This brief covers 8 films with (11-20) faces. The band gap and ionisation energy in the table come from my r2SCAN+D3(BJ) calculations in the unnamed code. The crystal structures were relaxed beforehand with PBE.

| crystal | crystal structure | film | band gap (eV) | ionisation energy (eV) |
|---|---|---|---|---|
| Zn3CdO4(11-20) | P3m1 | 6.7 Å | 1.443 | 6.1 |
| ZnHg4S5(11-20) | R3m | 6.2 Å | 1.330 | 5.9 |
| Zn2Cd2Te3Se(11-20) | R3m | 11.1 Å | 1.673 | 5.6 |
| AlGaIn2N4(11-20) | P3m1 | 8.4 Å | 1.097 | 5.5 |
| In4CdAs4S(11-20) | R3m | 4.3 Å | 1.835 | 5.4 |
| Ga4SbAsP2(11-20) | R3m | 10.2 Å | 0.917 | 5.1 |
| GaInAsN(11-20) | R3m | 5.6 Å | 0.298 | 4.9 |
| GdYSb2(11-20) | R-3m | 4.4 Å | 0.738 | 4.5 |

Crystals with a larger band gap mostly have a higher ionisation energy as well, though not in every case. I note an exception in In4CdAs4S(11-20) and ZnHg4S5(11-20). The band gap is 1.835 eV for In4CdAs4S(11-20) and 1.330 eV for ZnHg4S5(11-20), and the ionisation energy is 5.4 eV and 5.9 eV, so the ionisation energy of In4CdAs4S(11-20) is lower.